### Distance to the site's neighbours, substitution energy and density of states near the Fermi level in a set of point defects in crystals that contain indium

We calculated the distance to the site's neighbours, substitution energy and density of states near the Fermi level of 8 point defects in crystals that contain indium with PBEsol, using the unnamed code, and the results are collected in the table.

```
crystal   crystal structure                      defect  mean distance to neighbours (Å)  substitution energy (eV)  DOS within 0.4 eV of the Fermi level (states/eV per atom)
In8As5N3              I-4m2   S-doped, cell of 32 atoms                            2.585                    −1.451                                                        0.1
In3Sb2P                P3m1  Hg-doped, cell of 24 atoms                            2.741                     0.505                                                        0.1
Zr3InN2            P6_3/mmc   P-doped, cell of 36 atoms                            2.459                     2.186                                                        0.5
Sr2InPd2               C2/c  Ag-doped, cell of 30 atoms                            2.791                     0.867                                                        0.5
ThInNi                P-62m  Mg-doped, cell of 27 atoms                            3.059                     0.742                                                        0.7
La2GaIn              P4/mmm  Cu-doped, cell of 32 atoms                            3.159                     1.094                                                        0.8
Zr6In2Co              P-62m  Sc-doped, cell of 27 atoms                            3.190                    −0.136                                                        1.1
Nb3In                 Pm-3n  Al-doped, cell of 32 atoms                            2.864                    −0.715                                                        1.3
```

The distance to the site's neighbours spans from 2.459 Å for P-doped Zr3InN2 up to 3.190 Å for Sc-doped Zr6In2Co. The distance to the site's neighbours and the density of states near the Fermi level tend to move together. A larger distance to the site's neighbours usually comes with a higher density of states near the Fermi level, but not in every case. Hg-doped In3Sb2P does not fit this tendency: its distance to the site's neighbours is larger than that of P-doped Zr3InN2 (2.741 Å against 2.459 Å), yet its density of states near the Fermi level is lower (0.1 states/eV per atom against 0.5 states/eV per atom). Here the defects are neutral, and the energies refer to exchange of atoms with the pure elements.